The table below lists the mean nearest-neighbour distance and minimum optical phonon frequency of 8 crystals that contain zinc, as calculated with r2SCAN+rVV10 in the unnamed code.

| crystal | structure | mean nearest-neighbour distance (Å) | min. optical phonon at Γ (cm⁻¹) |
|---|---|---|---|
| ZnSn3O4 | I4mm | 2.075 | 90.59 |
| MgZnO2 | P3m1 | 1.965 | 133.27 |
| ZnHg2SeS2 | P3m1 | 2.469 | 16.43 |
| ZnPbS2 | P6_3mc | 2.447 | 23.86 |
| ZnPb3O4 | I4mm | 2.115 | 66.56 |
| BaZn4Si3 | P4/mmm | 2.627 | 56.32 |
| CaZnO2 | P3m1 | 2.022 | 106.26 |
| MgZnGe2O6 | R3 | 1.891 | 142.93 |

The mean nearest-neighbour distances range from 1.891 Å for MgZnGe2O6 to 2.627 Å for BaZn4Si3. The mean nearest-neighbour distances roughly run against the minimum optical phonon frequencies, with the smaller mean nearest-neighbour distances found mostly among the crystals of higher minimum optical phonon frequency. Compare BaZn4Si3 and ZnHg2SeS2: the minimum optical phonon frequency is higher for BaZn4Si3 (56.32 cm⁻¹ against 16.43 cm⁻¹), whereas the mean nearest-neighbour distance of BaZn4Si3 is larger (2.627 Å against 2.469 Å). This does not follow the tendency.